# Comparing band gaps across crystals of space group P1

For 8 crystals of space group P1, the band gaps were calculated with r2SCAN. The calculations were done in VASP 6.6.1. The table shows the results. The structures used here come from an earlier relaxation with PBEsol. The mean atomic mass is not a calculated result. It follows directly from the chemical formula.

| crystal | band gap (eV) | mean atomic mass (u) |
|---|---|---|
| K2Li8NbVO10 | 2.5 | 20 |
| KNa3H4S4 | 3.5 | 20 |
| Si4SnC | 0.2 | 41 |
| Zr3HfO8 | 4.2 | 48 |
| Al12BiSb2As3P6 | 0.9 | 49 |
| Hf2TiNbO8 | 0.0 | 52 |
| Ga12BiSb2As3P6 | 0.1 | 71 |
| In12BiSb2As3P6 | 0.0 | 93 |

The columns for mean atomic mass and band gap show a trend. The band gap mostly decreases as the mean atomic mass increases. One exception can be seen when Zr3HfO8 is compared with K2Li8NbVO10. Zr3HfO8 has the higher mean atomic mass, 48 u against 20 u. But its band gap is larger, 4.2 eV against 2.5 eV. In the series Al12BiSb2As3P6 0.9 eV, Ga12BiSb2As3P6 0.1 eV, In12BiSb2As3P6 0.0 eV, one element is replaced by the next one down its group. Each step decreases the band gap. Of the crystals in the table, 3 contain phosphorus. Their mean band gap is 0.3 eV. The mean band gap of all others is 2.1 eV.